Calculations with PET-MAD-S 1.6+D3(BJ), run in UPET 0.3.1, provide the mean nearest-neighbour distance, layer spacing and energy above the bulk of the 16 sheets that contain gallium in the table below.

| crystal | form | mean nearest-neighbour distance (Å) | layer spacing (Å) | energy above the bulk (J/m²) |
|---|---|---|---|---|
| GaInO2 | 4 layers | 2.019 | 6.47 | 0.626 |
| GaS | 4 layers | 2.328 | 7.72 | 0.299 |
| GaTlS2 | 4 layers | 2.471 | 7.88 | 0.338 |
| GaInS2 | 3 layers | 2.433 | 7.94 | 0.306 |
| Ga6TeSe3S2 | 2 layers | 2.428 | 8.02 | 0.300 |
| AlGa2In3Se3S3 | 3 layers | 2.480 | 8.08 | 0.310 |
| Ga3InSe4 | 2 layers | 2.478 | 8.10 | 0.303 |
| Ga2TeSe | 4 layers | 2.498 | 8.19 | 0.292 |
| GaInSe2 | 4 layers | 2.557 | 8.20 | 0.307 |
| Ga2In4Se5S | 2 layers | 2.515 | 8.22 | 0.305 |
| GaIn2Se3 | 2 layers | 2.517 | 8.27 | 0.310 |
| GaTlTeSe | 4 layers | 2.662 | 8.27 | 0.331 |
| GaIn5Se6 | 2 layers | 2.596 | 8.34 | 0.298 |
| Ga3In3Te2Se4 | 2 layers | 2.551 | 8.36 | 0.287 |
| GaTe | 4 layers | 2.545 | 8.45 | 0.276 |
| AlGaTe2 | 3 layers | 2.569 | 8.50 | 0.262 |

As a rule, the layer spacing is larger where the mean nearest-neighbour distance is larger. The tendency does not hold for GaTlTeSe and GaTe. Although GaTlTeSe has a larger mean nearest-neighbour distance (2.662 Å against 2.545 Å), its layer spacing is smaller than that of GaTe (8.27 Å against 8.45 Å). Another exception comes from GaInSe2 and GaIn2Se3. The mean nearest-neighbour distance of GaInSe2 is larger (2.557 Å versus 2.517 Å), yet GaInSe2 has a smaller layer spacing than GaIn2Se3, with 8.20 Å compared with 8.27 Å. The layer spacing ranges from 6.47 Å for GaInO2 to 8.50 Å for AlGaTe2.